# Calculated values of effective electron mass and effective hole mass for crystals of three elements

The table reports effective electron mass and effective hole mass for 11 crystals of three elements. These values were not measured but calculated, with r2SCAN+rVV10 in VASP. The crystal structures had previously been relaxed with PBE+D3(BJ). Unlike the other quantities, the mean atomic mass was not calculated but derived from the formula.

```
crystal           electron mass (mₑ)  hole mass (mₑ)  mean atomic mass (u)
CdHgI4 (P-4m2)                 0.253           0.581                136.77
SnPbI6 (R3)                    0.822           0.922                135.91
GaInSe2 (P6_3mc)               0.113           0.208                 85.62
In2SeS (R3m)                   0.127           0.236                 85.17
GaInS2 (R3m)                   0.184           0.348                 62.17
WMo3S8 (P-6m2)                 0.576           0.668                 60.68
MgSn3O4 (Pmm2)                 0.398           0.611                 55.55
AlB3As4 (P-6m2)                0.310           0.493                 44.89
ZnSiN2 (R3m)                   0.244           0.655                 30.37
AlB7P8 (Imm2)                  0.353           0.442                 21.90
AlB3N4 (P-6m2)                 0.893           1.232                 14.43
```

- The effective electron mass is largest for AlB3N4 (0.893 mₑ) and smallest for GaInSe2 (0.113 mₑ).
- Crystals with a larger effective electron mass tend to have a larger effective hole mass as well.
- Counter to the trend, AlB7P8 shows an effective hole mass of 0.442 mₑ, which is smaller than the 0.655 mₑ found for ZnSiN2, even though AlB7P8 has the larger effective electron mass (0.353 mₑ against 0.244 mₑ).
- A mean effective electron mass of 0.141 mₑ is obtained for the 3 crystals that contain indium, and one of 0.481 mₑ for the rest.